### Point defects in crystals that contain selenium: maximum shift of a host atom and outward shift of the neighbours

For 11 point defects in crystals that contain selenium we computed the maximum shift of a host atom and outward shift of the neighbours with rVV10 in the unnamed plane-wave code, and the results are collected in the table.

```
crystal,crystal structure,defect,max. shift of a host atom (Å),mean outward shift of neighbours (Å)
NbW3Se8,P-6m2,"W-on-Se antisite (site 2 of 4), cell of 36 atoms",0.17,-0.174
WMoTeSe3,Cm,"Te-on-Mo antisite (next to 5 Se and 1 Te), cell of 24 atoms",0.37,0.228
Al2Se5,C2/m,"Al vacancy, cell of 41 atoms",0.33,-0.011
NbWTe2Se2,P-6m2,"Nb-on-W antisite, cell of 24 atoms",0.03,0.031
GeSnSe2,Pmn2_1,"Sn vacancy, cell of 31 atoms",0.58,-0.008
TeSe,P2,"Se vacancy (next to 1 Se and 1 Te), cell of 23 atoms",0.25,-0.090
Zr2Hf3Se7S3,P3m1,"Zr vacancy (site 1 of 2), cell of 59 atoms",0.89,-0.006
Zr3Te2Se4,P3m1,"Te vacancy (site 1 of 2), cell of 35 atoms",0.08,0.068
TiSnSeS3,P3m1,"Ti-on-Sn antisite (next to 6 S), cell of 36 atoms",0.16,-0.113
TaWTeSe3,P3m1,"Te vacancy, cell of 23 atoms",0.19,-0.156
TiPt2SnSe8,P3m1,"Ti-on-Pt antisite (site 1 of 2), cell of 36 atoms",0.10,0.044
```

Sorted from the largest outward shift of the neighbours to the smallest outward shift of the neighbours, the list starts with the Te-on-Mo antisite in WMoTeSe3 at 0.228 Å and ends with the W-on-Se antisite in NbW3Se8 at −0.174 Å. For this set of crystals there is no obvious connection between the outward shift of the neighbours and the maximum shift of a host atom.